The minimum direct gaps of 10 crystals that contain indium were computed in GPAW at the r2SCAN level and are listed here. All calculations use structures previously relaxed with LDA. No calculation enters the mean atomic mass, which the formula alone fixes.

```
crystal     structure  minimum direct gap (eV)  mean atomic mass (u)
Al3InN4         Pm-3m                     4.20                  31.5
ScInN2           R-3m                     3.32                  46.9
Al2GaInN4       P-42m                     2.58                  36.8
ZnIn2Se2S2       Cmm2                     1.58                  73.9
GaInP2         Pmn2_1                     1.39                  61.6
GaIn5P6            Pm                     1.22                  69.1
In3AsP2          P3m1                     0.81                  80.2
In3As2P          P3m1                     0.47                  87.5
GaInAsP           R3m                     0.46                  72.6
InSb         wurtzite                     0.37                 118.3
```

Crystals with a larger minimum direct gap mostly have a lower mean atomic mass. Compare ZnIn2Se2S2 with GaIn5P6: the minimum direct gap is 1.58 eV against 1.22 eV, while the mean atomic mass is 73.9 u against 69.1 u, so ZnIn2Se2S2 has the higher mean atomic mass despite the larger minimum direct gap. The comparison of In3AsP2 with GaInAsP gives one more exception. Although In3AsP2 has the larger minimum direct gap (0.81 eV against 0.46 eV), its mean atomic mass is higher than that of GaInAsP (80.2 u against 72.6 u).